Listed below are 14 crystals of space group P4/mmm together with their formation energy and mean nearest-neighbour distance, as calculated in MACE 0.3.16 at the MACE-MPA-0 level.

```
crystal     formation energy (eV/atom)  mean nearest-neighbour distance (Å)
MnGa                             −0.16                               2.6594
La2MgTiO6                        −3.32                               2.0891
ScCr2CuS4                        −0.53                               2.3614
TiAl2BiO6                        −2.27                               2.0008
Mn2Zn3Ni                         −0.07                               2.5876
KHf2BiSe6                        −0.86                               2.7917
Ba2Na3LaO6                       −1.97                               2.3051
Zn4As2S                           0.00                               2.5681
LiHf2AlO6                        −2.51                               2.1865
Al4CoPtRh2                       −0.92                               2.5626
PbSb                              0.11                               3.1760
SnPb3TeS3                        −0.45                               3.0062
TaWSi2                            0.28                               2.5015
Ti2GaAgO6                        −1.97                               2.0743
```

The highest formation energy in the table belongs to TaWSi2, at 0.28 eV/atom, and the lowest to La2MgTiO6, at −3.32 eV/atom. As a general trend, a crystal with a larger mean nearest-neighbour distance tends to have a higher formation energy too.

One case running against this is KHf2BiSe6, whose mean nearest-neighbour distance (2.7917 Å) exceeds that of TaWSi2 (2.5015 Å) while its formation energy (−0.86 eV/atom) is lower than that of TaWSi2 (0.28 eV/atom). Another counter-example is given by SnPb3TeS3 and Zn4As2S. Although SnPb3TeS3 has a larger mean nearest-neighbour distance (3.0062 Å, against 2.5681 Å for Zn4As2S), its formation energy of −0.45 eV/atom is lower than the 0.00 eV/atom found for Zn4As2S. The mean formation energy is −2.41 eV/atom among the 5 crystals that contain oxygen and −0.29 eV/atom among those that do not.